Band gaps of crystals that contain nitrogen

We calculated the band gaps of 10 crystals that contain nitrogen with mTASK, using VASP 6.6.1, and collected the results in the table. The crystal structures were relaxed beforehand with another method, r2SCAN+rVV10. The formula alone determines the mean atomic mass, so that column is not a result of the calculations.

```
crystal  structure  mean atomic mass (u)  band gap (eV)
Ga2BN3        Amm2                 32.05           3.75
BN           P-6m2                 12.41           6.32
Al2PN         Amm2                 24.74           1.14
B2PN          Amm2                 16.65           1.37
Ga2PN         Amm2                 46.11           0.66
GaB2N3        Amm2                 22.23           5.05
GaN          P-6m2                 41.87           2.51
BN             R3m                 12.41           6.10
BN        P6_3/mmc                 12.41           6.29
Ga5BN6       P-62m                 36.96           3.03
```

Compare the mean atomic mass and band gap columns: a higher mean atomic mass tends to go with a smaller band gap. One pair that goes against it is Ga2BN3 (mean atomic mass 32.05 u, band gap 3.75 eV) and B2PN (mean atomic mass 16.65 u, band gap 1.37 eV). Ga2BN3 has the higher mean atomic mass, yet its band gap is larger. The same happens with GaN and Al2PN: the mean atomic mass of GaN is higher (41.87 u against 24.74 u), but its band gap of 2.51 eV is larger than the 1.14 eV of Al2PN. Mean band gap: 1.06 eV for the 3 crystals that contain phosphorus, 4.72 eV for all others.